The table below lists the shear modulus, volume per atom, Poisson's ratio and Debye temperature of 7 crystals of space group R-3m, all calculated with MACE-MPA-0 in MACE.

| crystal | shear modulus (GPa) | volume per atom (Å³) | Poisson's ratio | elastic Debye temperature (K) |
|---|---|---|---|---|
| FeCoSi4 | 41 | 13.00 | 0.3842 | 415.9 |
| Nb3Al | 56 | 17.61 | 0.3572 | 357.5 |
| Zr5C2O3 | 86 | 12.73 | 0.3306 | 504.0 |
| AlAuO2 | 72 | 11.53 | 0.3096 | 412.5 |
| Hf5As4C | 74 | 18.10 | 0.2839 | 326.2 |
| Hf2Al3Ir | 81 | 16.94 | 0.2687 | 362.5 |
| Co2RhIr | 137 | 12.98 | 0.2668 | 454.6 |

- Crystals with a higher shear modulus mostly have a lower Poisson's ratio, though not in every case.
- Zr5C2O3 and Hf5As4C go against this. Zr5C2O3 has the higher shear modulus of the two (86 GPa against 74 GPa), yet its Poisson's ratio is higher: 0.3306 against 0.2839.
- The Poisson's ratio runs from 0.2668 for Co2RhIr up to 0.3842 for FeCoSi4.